**Net spin moment per atom and band gap of crystals that contain bismuth from calculation**

Using VASP with rSCAN, we calculated the net spin moment per atom and band gap of 10 crystals that contain bismuth, and the results are collected in the table. Structures used here were relaxed beforehand with PBE. Unlike the other columns, the mean atomic mass comes directly from the formula, not from calculation.

```
crystal            net moment per atom (μB)  mean atomic mass (u)  band gap (eV)
Ca3VBiO7 (I4mm)                        0.08                  41.0          0.000
AlRuBi2O6 (R3)                         0.10                  64.2          0.000
RuBiO3 (R3m)                           0.20                  71.6          0.000
ScFeBi2O6 (R3)                         0.50                  61.5          1.831
LaFeBi2O6 (R3)                         0.50                  70.9          1.891
YFeBi2O6 (R3)                          0.50                  65.9          1.904
DyBi2IO4 (P4/mmm)                      0.62                  96.4          1.197
SrCaFe2Bi4 (P4mm)                      0.80                 134.4          0.000
SrCaCr2Bi4 (P4mm)                      0.99                 133.5          0.000
SrCaMn2Bi4 (P4mm)                      1.10                 134.2          0.000
```

Mean atomic mass and net spin moment per atom tend to rise together here: where the mean atomic mass is higher, the net spin moment per atom is usually larger too. For RuBiO3 (mean atomic mass 71.6 u, net spin moment per atom 0.20 μB) and ScFeBi2O6 (mean atomic mass 61.5 u, net spin moment per atom 0.50 μB), the tendency fails: the higher mean atomic mass belongs to RuBiO3, yet its net spin moment per atom is smaller. SrCaMn2Bi4 has the largest net spin moment per atom in the table, at 1.10 μB, and Ca3VBiO7 the smallest, at 0.08 μB.